Data set: gap between filled and empty levels, substitution energy and change in volume per atom of cadmium-doped crystals that contain sulfur

The table below collects the gap between filled and empty levels, substitution energy and change in volume per atom for 7 cadmium-doped crystals that contain sulfur. Every value comes from an r2SCAN+D3(BJ) calculation carried out in the unnamed code.

```json
[
  {"crystal": "GaS", "crystal structure": "R-3m", "defect": "Cd-doped, cell of 28 atoms", "gap between filled and empty levels (eV)": 0.0, "substitution energy (eV)": 1.29, "change in volume (%)": 0.581},
  {"crystal": "InS", "crystal structure": "Pnnm", "defect": "Cd-doped, cell of 32 atoms", "gap between filled and empty levels (eV)": 0.0, "substitution energy (eV)": 1.19, "change in volume (%)": -3.076},
  {"crystal": "SnS2", "crystal structure": "P6_3mc", "defect": "Cd-doped, cell of 54 atoms", "gap between filled and empty levels (eV)": 0.1, "substitution energy (eV)": 2.21, "change in volume (%)": -0.414},
  {"crystal": "Zn2In2S5", "crystal structure": "R3m", "defect": "Cd-doped, cell of 36 atoms", "gap between filled and empty levels (eV)": 0.4, "substitution energy (eV)": 0.38, "change in volume (%)": 1.242},
  {"crystal": "As2S3", "crystal structure": "P2_1/c", "defect": "Cd-doped, cell of 40 atoms", "gap between filled and empty levels (eV)": 0.5, "substitution energy (eV)": 0.59, "change in volume (%)": -0.464},
  {"crystal": "Ga2S3", "crystal structure": "P6_1", "defect": "Cd-doped, cell of 30 atoms", "gap between filled and empty levels (eV)": 0.7, "substitution energy (eV)": 1.29, "change in volume (%)": 1.813},
  {"crystal": "ZnCu2SiS4", "crystal structure": "Pmn2_1", "defect": "Cd-doped, cell of 32 atoms", "gap between filled and empty levels (eV)": 1.8, "substitution energy (eV)": 0.39, "change in volume (%)": 1.648}
]
```

In general, the gap between filled and empty levels follows the change in volume per atom: where the change in volume per atom is larger, the gap between filled and empty levels is usually larger too. One departure from this trend is Cd-doped GaS: its change in volume per atom of 0.581 % is larger than that of Cd-doped As2S3 (−0.464 %), yet its gap between filled and empty levels, 0.0 eV, is smaller than the 0.5 eV of Cd-doped As2S3. Defect energies in this data set are for neutral defects, with atoms exchanged with the pure elements.